The table lists the electron affinity and minimum direct gap of 17 films with (010) faces that contain arsenic, calculated with r2SCAN in VASP.

```
crystal,crystal structure,film,electron affinity (eV),minimum direct gap (eV)
Al4As3P(010),Cm,4.0 Å,3.607,2.56
Al2GaAsP2(010),Imm2,3.9 Å,3.504,2.40
Al2GaAs3(010),Imm2,12.1 Å,4.043,1.99
Ga3As2P(010),Imm2,17.8 Å,4.023,1.56
ZnSiAsP(010),Cc,3.9 Å,4.326,1.54
GaIn2AsP2(010),Cc,12.3 Å,4.003,1.45
Al2GaInSbAs3(010),Cm,10.4 Å,4.163,1.35
ZnAsS(010),Pnma,3.7 Å,3.957,1.23
Ga2InAs3(010),Imm2,6.2 Å,4.856,1.15
Al2In3As3P2(010),Cm,6.2 Å,4.634,1.11
AlGa2As3(010),Imm2,6.0 Å,4.935,1.00
AlGaIn4As6(010),Cm,18.9 Å,4.177,0.90
AlGaAsP(010),Cm,5.9 Å,4.927,0.70
Al4AsP3(010),Cm,5.9 Å,5.045,0.66
FeAsSe(010),P2_1/c,5.8 Å,4.647,0.45
RuAs4(010),P2_1/c,10.2 Å,4.723,0.33
TaNbAsP(010),Imm2,3.4 Å,4.867,0.17
```

- In most of the table, where the electron affinity is larger, the minimum direct gap is smaller.
- The tendency does not hold for AlGa2As3(010) and FeAsSe(010). The electron affinity of AlGa2As3(010), 4.935 eV, is larger than that of FeAsSe(010), 4.647 eV, but its minimum direct gap, 1.00 eV, is larger than the 0.45 eV of FeAsSe(010).
- Similar electron affinities do not imply similar minimum direct gaps. Ga2InAs3(010) has an electron affinity of 4.856 eV and TaNbAsP(010) one of 4.867 eV, yet their minimum direct gaps are 1.15 eV and 0.17 eV.